The table lists the minimum direct gaps of 11 crystals of three elements, calculated with PBE in Elk 10.4.9. The crystal structures had been relaxed beforehand with PBEsol. The mean atomic mass is not a calculated result but follows directly from the chemical formula.

```
crystal,minimum direct gap (eV),mean atomic mass (u)
NaYF4 (R-3m),6.9,31.3
Cs4SnS4 (P-43m),2.4,86.5
SiSnC2 (P-4m2),2.1,42.7
AlGa3P4 (Amm2),1.6,45.0
CsPbBr3 (cubic perovskite),1.6,116.0
MgHgS2 (P-4m2),1.2,72.3
Zn2TeSe (P-4m2),1.0,84.3
In3BP4 (P-43m),1.0,59.9
Na3SbSe4 (I-43m),0.9,63.3
ZnSnN2 (R-3m),0.8,53.0
TiSiC2 (P-4m2),0.4,25.0
```

The minimum direct gap and the mean atomic mass of these crystals do not appear to be related in any systematic way.